**Point defects in crystals that contain silicon, calculated maximum shift of a host atom, defect formation energy, maximum atomic spin moment and outward shift of the neighbours**

The maximum shift of a host atom, defect formation energy, maximum atomic spin moment and outward shift of the neighbours below were calculated for 8 point defects in crystals that contain silicon with r2SCAN, using VASP 6.6.1.

| crystal | crystal structure | defect | max. shift of a host atom (Å) | defect formation energy (eV) | max. spin moment of an atom (μB) | mean outward shift of neighbours (Å) |
|---|---|---|---|---|---|---|
| Zr3SiO8 | P-43m | Zr vacancy, cell of 47 atoms | 0.276 | 16.68 | 0.657 | 0.0 |
| Si3SnO8 | Immm | Si vacancy (site 1 of 2), cell of 35 atoms | 0.318 | 14.48 | 0.534 | 0.2 |
| Ti2Si3C5 | P3m1 | Si vacancy (site 1 of 3), cell of 29 atoms | 0.478 | 7.24 | 0.337 | 0.4 |
| TiSiC2 | P3m1 | Ti vacancy (site 1 of 3), cell of 35 atoms | 0.293 | 8.41 | 0.296 | 0.1 |
| SiC | zinc blende | Si vacancy, cell of 31 atoms | 0.172 | 7.96 | 0.247 | 0.2 |
| Si | Cmcm | Si vacancy (site 2 of 3), cell of 35 atoms | 0.133 | 4.23 | 0.207 | -0.1 |
| Si4Ge | I-4m2 | Si vacancy (site 2 of 5), cell of 49 atoms | 0.112 | 4.05 | 0.139 | -0.1 |
| Si3Ge3N8 | P3 | N vacancy (site 6 of 8), cell of 27 atoms | 0.060 | 6.41 | 0.111 | -0.1 |

As maximum atomic spin moment rises, defect formation energy mostly rises too. Against this tendency, the maximum atomic spin moment of the Si vacancy in Ti2Si3C5 exceeds that of the Ti vacancy in TiSiC2 (0.337 μB against 0.296 μB), while its defect formation energy is lower: 7.24 eV against 8.41 eV. The largest maximum atomic spin moment belongs to the Zr vacancy in Zr3SiO8 (0.657 μB), the smallest to the N vacancy in Si3Ge3N8 (0.111 μB). The energies given are for neutral defects and for atoms exchanged with the pure elements.